## Crystals of space group I4/m that contain oxygen: computed minimum direct gap and formation energy

The following minimum direct gap and formation energy of 8 crystals of space group I4/m that contain oxygen were calculated with ABINIT at the PBE level. Unlike the other columns, the mean atomic mass follows directly from the formula.

| crystal | mean atomic mass (u) | minimum direct gap (eV) | formation energy (eV/atom) |
|---|---|---|---|
| Sr2PtSeO6 | 54.5 | 0.18 | -1.46 |
| Sr2PtSO6 | 49.8 | 1.67 | -1.49 |
| Sr2PtTeO6 | 59.4 | 0.21 | -1.59 |
| Sr2TiSnO6 | 43.8 | 2.87 | -2.64 |
| Sr2ZrSnO6 | 48.1 | 3.78 | -2.72 |
| Sr2HfSnO6 | 56.8 | 3.91 | -2.76 |
| Sr2ZrTiO6 | 41.0 | 2.66 | -3.20 |
| Sr2ZrHfO6 | 54.1 | 3.92 | -3.29 |

In general, the formation energy is lower where the minimum direct gap is larger. Sr2ZrSnO6 and Sr2ZrTiO6 go against this tendency: Sr2ZrSnO6 has the larger minimum direct gap (3.78 eV against 2.66 eV), yet its formation energy is higher (-2.72 eV/atom against -3.20 eV/atom).

The minimum direct gap increases steadily through Sr2TiSnO6 2.87 eV, Sr2ZrSnO6 3.78 eV, Sr2HfSnO6 3.91 eV, where a single element descends its group. Averaged over the 3 crystals that contain platinum, the minimum direct gap is 0.69 eV, compared with 3.43 eV for the rest.